The table lists the lattice parameter a, formation energy and band gap of 7 crystals of space group R-3 that contain iodine. All values were calculated with PBE+D3(BJ) in VASP 6.6.1.

| crystal | a (Å) | formation energy (eV/atom) | band gap (eV) |
|---|---|---|---|
| BiI3 | 7.5253 | -0.787 | 2.4 |
| YI3 | 7.4327 | -1.757 | 2.6 |
| PI3 | 7.0001 | -0.379 | 1.9 |
| BiSbI6 | 7.4576 | -0.727 | 2.1 |
| SbI3 | 7.3895 | -0.669 | 2.0 |
| LaI3 | 7.8494 | -1.817 | 2.8 |
| AsI3 | 7.0812 | -0.525 | 2.0 |

The largest lattice parameter a in the table is that of LaI3. The smallest is that of PI3. Crystals with a higher formation energy mostly have a smaller lattice parameter a. This is a tendency, not a strict rule. One exception is BiI3 against YI3. BiI3 has the higher formation energy (-0.787 eV/atom against -1.757 eV/atom). Yet its lattice parameter a is larger: 7.5253 Å against 7.4327 Å. The series PI3 7.0001 Å, AsI3 7.0812 Å, SbI3 7.3895 Å, BiI3 7.5253 Å replaces one element by the next one down its group. The lattice parameter a goes up every time.